Density, shear modulus, band gap and mean nearest-neighbour distance across crystals of space group P31m

The table lists the density, shear modulus, band gap and mean nearest-neighbour distance of 19 crystals of space group P31m, all calculated with PBEsol in VASP 6.6.1.

```
crystal,density (g/cm³),shear modulus (GPa),band gap (eV),mean nearest-neighbour distance (Å)
MgZn3Cd2O6,5.67,30.62,0.611,1.9957
Cd6TeSe3S2,5.47,15.33,0.721,2.5903
Zn3Be3TeSe3S2,4.65,37.73,2.459,2.2398
Al3Ga2BAs6,4.47,45.73,0.602,2.2936
Zn3Si2GeC3S3,4.46,81.31,1.333,2.0387
Al3GaB2As6,4.42,52.01,0.531,2.2347
Mg3Zn2CdSe6,4.34,17.57,1.487,2.5000
Al6Sb5As,4.16,29.28,0.881,2.5841
Sc2Al3InN6,4.10,67.06,2.617,1.9440
MgZn3Cd2S6,4.10,23.36,1.743,2.3656
Al2GaB3N6,4.00,142.01,3.859,1.6445
Mg3ZnCd2Se3S3,3.96,17.57,1.551,2.4440
Al6Sb3As2P,3.84,32.55,0.267,2.4816
Mg3Zn2CdSe3S3,3.84,19.29,1.733,2.4111
Si6SnC5,3.83,112.05,0.637,1.8327
Al6Sb3AsP2,3.67,33.24,0.251,2.4661
Mg3Si2GeN6,3.53,78.54,0.915,1.8023
Mg3TeS2,2.85,14.97,2.189,2.4935
Mg6SeS5,2.31,17.22,3.142,2.4545
```

- At the top of the range in shear modulus stands Al2GaB3N6 with 142.01 GPa. At the bottom stands Mg3TeS2 with 14.97 GPa.
- The table shows a tendency for the shear modulus to decrease as the mean nearest-neighbour distance increases.
- Compare Al6Sb5As with Mg6SeS5: the mean nearest-neighbour distance of Al6Sb5As, 2.5841 Å, exceeds that of Mg6SeS5, 2.4545 Å, yet the shear modulus of Al6Sb5As, 29.28 GPa, is higher than the 17.22 GPa of Mg6SeS5.
- The comparison of Al3Ga2BAs6 with MgZn3Cd2O6 gives a further counterexample. Here Al3Ga2BAs6 has the larger mean nearest-neighbour distance (2.2936 Å against 1.9957 Å), and its shear modulus nonetheless is higher (45.73 GPa against 30.62 GPa).
- The 3 crystals that contain nitrogen have a mean shear modulus of 95.87 GPa, the others one of 36.24 GPa.